# Calculated band gaps for crystals of three elements

Here are calculated values for 14 crystals of three elements, covering band gaps, obtained with G0W0@PBE using ABINIT. The crystal structures were relaxed beforehand with PBE+D3(BJ). The mean atomic mass column comes straight from the chemical formula rather than from the calculations.

| crystal | band gap (eV) | mean atomic mass (u) |
|---|---|---|
| Zn2BrCl3 (P3m1) | 4.93 | 53 |
| Mo2SeS3 (P3m1) | 1.13 | 61 |
| K3HI2 (P4/mmm) | 5.63 | 62 |
| Be2SbI (P3m1) | 1.16 | 67 |
| SnSeS (P6_3mc) | 1.17 | 77 |
| Rb3HI2 (P4/mmm) | 5.26 | 85 |
| MoTeS (P6_3mc) | 0.65 | 85 |
| BiSbS3 (R3m) | 0.71 | 85 |
| ZrSnSe4 (P3m1) | 0.87 | 88 |
| LiBiBr4 (C2/m) | 3.65 | 89 |
| GaAuBr4 (C2/m) | 3.01 | 98 |
| HfSnSe4 (P-3m1) | 0.91 | 102 |
| Sn2I3Br (P3m1) | 2.49 | 116 |
| LiBiI4 (C2/m) | 2.94 | 121 |

The band gap does not follow the mean atomic mass in any clear way in this set. Of all the entries, K3HI2 shows the largest band gap (5.63 eV) and MoTeS the smallest (0.65 eV).